# Table of lattice parameter a, Fermi velocity and Young's modulus for crystals with the Heusler structure

The table covers 8 crystals with the Heusler structure. Its columns give the lattice parameter a, Fermi velocity and Young's modulus. Every value comes from a calculation with r2SCAN in the unnamed code.

\begin{tabular}{lrrr}
\hline
crystal & a (Å) & mean Fermi velocity (×10⁵ m/s) & Young's modulus (GPa) \\
\hline
Ac2ZnPb & 8.106 & 4.060 & 45 \\
Ac2ZnGe & 7.796 & 4.128 & 58 \\
Al2CoAu & 6.017 & 5.097 & 81 \\
Al2FeRh & 5.832 & 5.242 & 319 \\
LiAl2Co & 5.812 & 5.363 & 192 \\
Al2CoNi & 5.720 & 8.814 & 279 \\
Al2CuRh & 5.948 & 8.935 & 162 \\
Zn2AgAu & 6.283 & 14.895 & 74 \\
\hline
\end{tabular}

The lattice parameter a tends to fall as the Young's modulus rises. It is mostly smaller where the Young's modulus is higher. Al2FeRh and LiAl2Co break the tendency. With 319 GPa, the Young's modulus of Al2FeRh is higher than the 192 GPa of LiAl2Co. Its lattice parameter a, 5.832 Å, is larger than the 5.812 Å of LiAl2Co. The Young's modulus ranges from 45 GPa for Ac2ZnPb to 319 GPa for Al2FeRh.